## Computed values: minimum direct gaps of crystals of two elements

Calculations with LAK in VASP gave the minimum direct gaps of 8 crystals of two elements. These values are collected in the table. The structures used here come from an earlier relaxation with PBEsol. The column of mean atomic mass is not output of the calculations. It is taken from the formula.

| crystal | mean atomic mass (u) | minimum direct gap (eV) |
|---|---|---|
| HfO2 (rutile) | 70 | 4.615 |
| GeO2 (P4_12_12) | 35 | 3.902 |
| SnF2 (P4_12_12) | 52 | 4.129 |
| SnO2 (P3_221) | 50 | 2.406 |
| ZrO2 (Pca2_1) | 41 | 4.641 |
| In2O3 (Pbcn) | 56 | 1.886 |
| FeS2 (Pa-3) | 40 | 0.890 |
| AlSb (wurtzite) | 74 | 1.558 |

No clear trend links the mean atomic mass to the minimum direct gap in these crystals. The minimum direct gap ranges from 0.890 eV for FeS2 to 4.641 eV for ZrO2. 5 crystals in the table contain oxygen. Their mean minimum direct gap is 3.490 eV. The others average 2.192 eV. The minimum direct gap is almost equal for HfO2 (4.615 eV) and ZrO2 (4.641 eV). The mean atomic mass is not: 70 u for HfO2, 41 u for ZrO2.